Computed densities of states near the Fermi level of crystals that contain molybdenum

We calculated the densities of states near the Fermi level of 13 crystals that contain molybdenum with r2SCAN+rVV10, using VASP, and collected the results in the table below. We took structures that had already been relaxed with rev-vdW-DF2. The mean atomic mass in the table comes straight from the formula, not from the calculations.

<table>
<tr><th>crystal</th><th>mean atomic mass (u)</th><th>DOS within 0.2 eV of the Fermi level (states/eV per atom)</th></tr>
<tr><td>HfMoTe3Se (P3m1)</td><td>123</td><td>0.21</td></tr>
<tr><td>NbMoTe2Se2 (P-6m2)</td><td>100</td><td>0.58</td></tr>
<tr><td>PtMoTe2Se2 (P-6m2)</td><td>117</td><td>0.35</td></tr>
<tr><td>NbMoSe4 (P-6m2)</td><td>84</td><td>0.44</td></tr>
<tr><td>TaMoTe3S (P3m1)</td><td>115</td><td>0.57</td></tr>
<tr><td>MoSnS4 (P2/m)</td><td>57</td><td>0.35</td></tr>
<tr><td>ReMoTe4 (Cm)</td><td>132</td><td>0.39</td></tr>
<tr><td>ReMoS4 (Cm)</td><td>68</td><td>0.44</td></tr>
<tr><td>VMoTe2Se2 (P-6m2)</td><td>93</td><td>0.08</td></tr>
<tr><td>TaMoS4 (P-6m2)</td><td>68</td><td>0.38</td></tr>
<tr><td>WMoP2I2 (P-6m2)</td><td>99</td><td>0.66</td></tr>
<tr><td>TaMoSe4 (P-6m2)</td><td>99</td><td>0.41</td></tr>
<tr><td>Mo2GePbTe6 (R3)</td><td>124</td><td>0.42</td></tr>
</table>

Looking at the density of states near the Fermi level, WMoP2I2 comes out on top with 0.66 states/eV per atom, and VMoTe2Se2 comes last with 0.08 states/eV per atom. In this table there is no clear relation between the density of states near the Fermi level and the mean atomic mass.